**Table of density and effective hole mass for crystals that contain silicon**

I ran PBE+D3(BJ) calculations in SIESTA 5.4.2 for 12 crystals that contain silicon and collected their density and effective hole mass in the table below.

| crystal | structure | density (g/cm³) | hole mass (mₑ) |
|---|---|---|---|
| SiSnC2 | P3m1 | 5.33 | 0.465 |
| AlAgSi2N4 | I-4 | 4.83 | 1.030 |
| Si3N4 | P6_3/m | 3.16 | 0.989 |
| MgSiAs2 | Pna2_1 | 3.57 | 0.295 |
| Si3SnC4 | Pmm2 | 4.46 | 0.596 |
| ZnSiN2 | Pna2_1 | 4.89 | 1.181 |
| ZnSiN2 | R-3m | 5.85 | 0.661 |
| SiO2 | rutile | 4.18 | 1.264 |
| MgZnSiGeO6 | R3 | 4.96 | 2.886 |
| Mg2SiH2O5 | Imm2 | 2.26 | 5.896 |
| Si3PbC4 | Pmm2 | 5.83 | 0.642 |
| ZnSiN2 | R3m | 4.78 | 0.576 |

Density and effective hole mass do not appear to be related in any obvious way here. Mg2SiH2O5 has the largest effective hole mass in the table, at 5.896 mₑ, and MgSiAs2 the smallest effective hole mass, at 0.295 mₑ.